## Crystals of three elements compared by densities of states near the Fermi level

For 15 crystals of three elements, the densities of states near the Fermi level given here were calculated with r2SCAN, using the unnamed code. The crystal structures had been relaxed with rVV10 before these calculations were performed. No calculation enters the mean atomic mass, which is determined by the formula of each crystal.

\begin{tabular}{lrr}
\hline
crystal & mean atomic mass (u) & DOS within 0.2 eV of the Fermi level (states/eV per atom) \\
\hline
ScBN2 (C2/m) & 20.95 & 0.066 \\
B2PN (P-3m1) & 16.65 & 0.092 \\
ZnGeO2 (P4/nmm) & 42.50 & 0.129 \\
WMoS6 (Amm2) & 59.02 & 0.285 \\
Hg2SeS (Amm2) & 128.05 & 0.326 \\
GaAlAs2 (P-3m1) & 61.64 & 0.410 \\
NbWS4 (P-6m2) & 67.50 & 0.443 \\
NbMoSe4 (P-6m2) & 84.12 & 0.461 \\
NbMoTe4 (P-6m2) & 116.54 & 0.516 \\
CdGeSe3 (R3m) & 84.39 & 0.548 \\
ReMoS4 (P-6m2) & 68.40 & 0.633 \\
ReMoSe4 (P-6m2) & 99.67 & 0.645 \\
IrOsTe4 (P2/m) & 148.81 & 0.827 \\
IrOsS4 (P2/m) & 85.11 & 0.847 \\
IrOsSe4 (P2/m) & 116.39 & 0.942 \\
\hline
\end{tabular}

Crystals with a higher density of states near the Fermi level tend, on the whole, to have a higher mean atomic mass as well. An exception is ReMoS4 compared with Hg2SeS: its density of states near the Fermi level is higher, 0.633 states/eV per atom against 0.326 states/eV per atom, yet its mean atomic mass, 68.40 u, is lower than the 128.05 u of Hg2SeS.